## Computed longitudinal speed of sound and shear modulus for a set of crystals of space group Amm2

The longitudinal speed of sound and shear modulus in this table belong to 11 crystals of space group Amm2 and result from calculations with SevenNet-l3i5 in SevenNet 0.13.0.

```
crystal      longitudinal speed of sound (km/s)  shear modulus (GPa)
Mg14SiPb                                   4.32                 9.14
MnFe6Co                                    6.03                59.55
Lu2AlGaB8                                  6.65               101.36
Cd4Te2SeS                                  3.27                12.78
Al3InAs3P                                  5.26                31.87
In3AuAs3P                                  3.56                19.68
TiSnPb2O6                                  3.66                28.50
Fe6Co2NiPt3                                4.81                61.28
Al4As3P                                    5.89                32.78
Al2In2As3P                                 4.71                28.91
Cr3Rh5                                     5.49                62.20
```

The longitudinal speed of sound is highest for Lu2AlGaB8, at 6.65 km/s, and lowest for Cd4Te2SeS, at 3.27 km/s. You can see a tendency for the shear modulus to be higher where the longitudinal speed of sound is higher.

The tendency breaks for Mg14SiPb and In3AuAs3P. With 4.32 km/s against 3.56 km/s, the longitudinal speed of sound of Mg14SiPb is higher, yet its shear modulus (9.14 GPa) is lower than that of In3AuAs3P (19.68 GPa). Split the table into the 4 crystals that contain aluminium and the rest. The mean longitudinal speed of sound is 5.63 km/s in the first group and 4.45 km/s in the second.